## Work function and electron affinity of single layers

GPAW 26.7.0 calculations with PBE give the work function and electron affinity listed here for 6 single layers.

| crystal | work function (eV) | electron affinity (eV) |
|---|---|---|
| MnCl3 | 6.45 | 5.89 |
| ZrTiSn2S8 | 6.23 | 6.30 |
| TiSn2Se6 | 5.68 | 5.69 |
| Ti2Se3S | 5.41 | 5.66 |
| TiCl3 | 5.18 | 5.15 |
| ZrHf3Te4Se4 | 4.79 | 4.78 |

The largest electron affinity belongs to ZrTiSn2S8 (6.30 eV), the smallest to ZrHf3Te4Se4 (4.78 eV). Where the electron affinity is larger, the work function is usually larger too. Compare ZrTiSn2S8 and MnCl3: the electron affinity is larger for ZrTiSn2S8 (6.30 eV, against 5.89 eV), but the work function is smaller (6.23 eV, against 6.45 eV).